For 16 point defects in crystals that contain sulfur we calculated the distance to the site's neighbours and change in volume per atom with PBE, using VASP, and the results are collected in the following table.

```
crystal     crystal structure                                                             defect  mean distance to neighbours (Å)  change in volume (%)
ZrSO                    P2_13                                         Cl-doped, cell of 24 atoms                           2.9486                 0.254
Zn2Cd2HgS5                R3m                                         Cl-doped, cell of 30 atoms                           2.8644                 3.237
LiGaS2                    R3m                                                             25% Br                           2.8058                14.305
HfSn3S8                  R-3m                                                           6.25% Cl                           2.8043                 1.385
Na2LiSc3S6               P2/m                                         Sb-doped, cell of 24 atoms                           2.7649                 2.590
Lu2CdS4                spinel                                         Tl-doped, cell of 28 atoms                           2.7094                 1.713
WSn3S8                   R-3m                                                           8.33% In                           2.6814                 0.599
Mg3ZnS4                 Pm-3m                                                           8.33% In                           2.6352                 1.751
Zn4SeS3                    Pm                                                           12.5% Ga                           2.5111                 2.782
FeS2                     Pnnm  Bi-doped, +2% biaxial strain in the (001) plane, cell of 24 atoms                           2.4911                 1.727
MgZn3S4                  Pmm2                       25% P, +3% biaxial strain in the (001) plane                           2.4784                 1.969
CuHgSBr                  Pmma                                                           12.5% Se                           2.4655                -0.151
ZnS                    Cmc2_1                    25% As, −1% biaxial strain in the (10-10) plane                           2.4487                 1.196
Cr2CuS4                spinel                                         Ag-doped, cell of 28 atoms                           2.4229                 2.278
Zn2SeS                  P-4m2                    25% Al, +0.5% biaxial strain in the (001) plane                           2.3909                 2.799
Mg2Zn3CdS6               P3m1                                                            5.56% P                           2.3628                 0.189
```

LiGaS2 with 25% Br has the largest change in volume per atom here, 14.305 %, while CuHgSBr with 12.5% Se has the smallest change in volume per atom, -0.151 %. In this table the change in volume per atom and the distance to the site's neighbours are not related in any clear way.